For 13 crystals that contain lead we calculated density, mean nearest-neighbour distance, elastic constant C11 and minimum optical phonon frequency with PBEsol, using VASP, and collected the results in the table.

```
crystal                density (g/cm³)  mean nearest-neighbour distance (Å)  C11 (GPa)  min. optical phonon at Γ (cm⁻¹)
GePbC2 (P-4m2)                   8.556                                 2.07        284                           133.97
BaSn2PbO6 (P4/mmm)               8.136                                 2.22        282                           -82.88
Sn2Pb (antifluorite)             7.515                                 3.17         35                            70.99
ZrHfPb2O6 (R3m)                  9.051                                 2.11        247                           -83.09
CaPb2SbP (P3m1)                  6.781                                 2.89         63                            39.35
MgPbTeSe (R3m)                   6.756                                 2.91         84                            64.54
SrLi2PbH6 (P4/mmm)               4.988                                 2.02        114                          -191.95
CdPtPb (half-Heusler)           12.394                                 2.82        118                           110.15
SnPb2SeS2 (I4/mmm)               7.248                                 2.92         98                            33.24
Sc3GaPb (Pm-3m)                  5.468                                 2.71        162                            60.91
TaAlPb2O6 (Fm-3m)                9.938                                 2.10        298                            23.31
PbIF (P4/nmm)                    7.486                                 2.80         60                            40.83
Sn4PbS5 (I4/mmm)                 5.817                                 2.84        104                            27.53
```

There is a tendency for the mean nearest-neighbour distance to be smaller in crystals whose elastic constant C11 is higher. BaSn2PbO6 and SrLi2PbH6 go against this. The elastic constant C11 is 282 GPa for BaSn2PbO6 and 114 GPa for SrLi2PbH6, while the mean nearest-neighbour distance is 2.22 Å for BaSn2PbO6 and 2.02 Å for SrLi2PbH6, so BaSn2PbO6 has the larger mean nearest-neighbour distance despite its higher elastic constant C11. For the 3 crystals that contain oxygen, the mean elastic constant C11 is 276 GPa. For all other crystals it is 112 GPa.

A quick reading aid for the table: negative entries are imaginary frequencies, and any such mode shows that the structure is not stable as given.